## Minimum direct gaps in a set of crystals that contain oxygen

The minimum direct gaps tabulated here were calculated for 13 crystals that contain oxygen. The calculations used SCAN and were run in VASP 6.6.1. Structural relaxation was carried out separately, with PBE, before the present calculations were run. The column for mean atomic mass follows from each formula alone and is independent of the calculations.

```
crystal     structure  minimum direct gap (eV)  mean atomic mass (u)
TiSnPb2O6        I4/m                      2.6                 67.70
LaTaO4         Cmc2_1                      4.0                 63.98
ZrTi2Pb3O9       P4mm                      3.2                 63.50
Ta2O5            Cmmm                      3.1                 63.13
Ba3Zr2O7       I4/mmm                      3.8                 58.87
LuNbO4          P-4m2                      2.5                 55.31
LuScO3           Pnma                      5.2                 53.58
Ba2ZrTiO6      P4/mmm                      2.3                 50.97
BiNO4        I4_1/amd                      2.9                 47.83
GaInO3            R32                      2.1                 46.51
K2NbSbO6        Fm-3m                      2.4                 38.89
BaCaTi2O6      P4/mmm                      2.3                 36.91
MgCdCo4O8       F-43m                      1.8                 35.75
```

On balance, a larger minimum direct gap goes with a higher mean atomic mass in this set. An exception is LuScO3 compared with TiSnPb2O6: although the minimum direct gap of LuScO3 is larger (5.2 eV against 2.6 eV), its mean atomic mass is lower (53.58 u against 67.70 u). At 5.2 eV, the minimum direct gap of LuScO3 exceeds that of every other entry, and at 1.8 eV, the minimum direct gap of MgCdCo4O8 is below all the rest.